Computed elastic constant C11 and formation energy of crystals that contain sulfur

Calculated elastic constant C11 and formation energy of 8 crystals that contain sulfur are collected in the table. All values were obtained with PBE in VASP 6.6.1.

```
crystal    structure  C11 (GPa)  formation energy (eV/atom)
Hg4Te2SeS       P3m1       54.2                      -0.131
Ba2S3         I4_1md       59.3                      -1.620
RbMg2AsS       I-4m2       50.5                      -0.793
SnS2           Fd-3m       60.5                      -0.364
Hg2TeS          R-3m       71.6                       0.049
Ca3SnS         Pm-3m      100.0                      -1.109
Zn3Te2S        I-4m2       90.2                      -0.527
Zn2CdHgS4       P3m1       84.8                      -0.555
```

Hg2TeS has the highest formation energy in the table, and Ba2S3 has the lowest formation energy. Ordering the crystals by formation energy does not produce a recognizable trend in the elastic constant C11.

These calculations do not establish that every listed crystal can be made. Some are known only on paper.